This table gives calculated density, mean nearest-neighbour distance and band gap for 6 crystals that contain oxygen. The method is PBE, and the program is GPAW 26.7.0. Unlike the other columns, the mean atomic mass comes from the chemical formula, not from the calculations.

```
crystal	structure	density (g/cm³)	mean nearest-neighbour distance (Å)	mean atomic mass (u)	band gap (eV)
TiC2O6	C222	2.67	1.4279	18.65	2.7
SiO2	P4_2/mnm	4.09	1.7823	20.03	4.9
Al2GeSnO6	R3	5.30	1.9581	34.13	1.1
Ba2Ti3PbO9	P4/mmm	6.61	2.1631	51.30	1.8
TiTaO4	Pmn2_1	7.06	1.9785	48.80	0.0
Mn3Au3O8	R32	8.05	1.9607	63.12	0.0
```

There is a tendency for the band gap to be smaller in crystals whose density is higher. The tendency does not hold for SiO2 and TiC2O6. The density of SiO2 is higher (4.09 g/cm³ against 2.67 g/cm³), but its band gap is larger (4.9 eV against 2.7 eV).